**Degree of spin polarisation near the Fermi level, net spin moment per atom and density of crystals that contain bismuth**

Calculated values only: degree of spin polarisation near the Fermi level, net spin moment per atom and density of 11 crystals that contain bismuth, obtained with the unnamed plane-wave code at the PBEsol level.

```json
[
  {"crystal": "AlFeBi2O6 (Fm-3m)", "degree of spin polarisation (%)": 96, "net moment per atom (μB)": 0.101, "density (g/cm³)": 9.36},
  {"crystal": "TiNiBi2Te6 (R3)", "degree of spin polarisation (%)": 12, "net moment per atom (μB)": 0.128, "density (g/cm³)": 7.43},
  {"crystal": "RuBiO3 (cubic perovskite)", "degree of spin polarisation (%)": 37, "net moment per atom (μB)": 0.172, "density (g/cm³)": 9.82},
  {"crystal": "SrTiBi2O6 (P4/mmm)", "degree of spin polarisation (%)": 58, "net moment per atom (μB)": 0.196, "density (g/cm³)": 6.85},
  {"crystal": "In2Co3Cu3Bi2 (Pmm2)", "degree of spin polarisation (%)": 34, "net moment per atom (μB)": 0.249, "density (g/cm³)": 10.05},
  {"crystal": "In2Co3Ag3Bi2 (Pmm2)", "degree of spin polarisation (%)": 36, "net moment per atom (μB)": 0.251, "density (g/cm³)": 10.02},
  {"crystal": "KCrBiO3 (Imm2)", "degree of spin polarisation (%)": 38, "net moment per atom (μB)": 0.477, "density (g/cm³)": 6.57},
  {"crystal": "SrMn2BiO6 (I4mm)", "degree of spin polarisation (%)": 92, "net moment per atom (μB)": 0.700, "density (g/cm³)": 7.33},
  {"crystal": "HoBi (rock salt)", "degree of spin polarisation (%)": 87, "net moment per atom (μB)": 1.854, "density (g/cm³)": 10.03},
  {"crystal": "Gd4BiSbN4 (P4/mmm)", "degree of spin polarisation (%)": 35, "net moment per atom (μB)": 2.468, "density (g/cm³)": 8.22},
  {"crystal": "Gd2BiN (P4/nmm)", "degree of spin polarisation (%)": 60, "net moment per atom (μB)": 3.496, "density (g/cm³)": 9.58}
]
```

The net spin moment per atom ranges from 0.101 μB for AlFeBi2O6 to 3.496 μB for Gd2BiN. Within this set, the net spin moment per atom cannot be read off from the degree of spin polarisation near the Fermi level. Mean net spin moment per atom: 0.329 μB for the 5 crystals that contain oxygen, 1.408 μB for all others.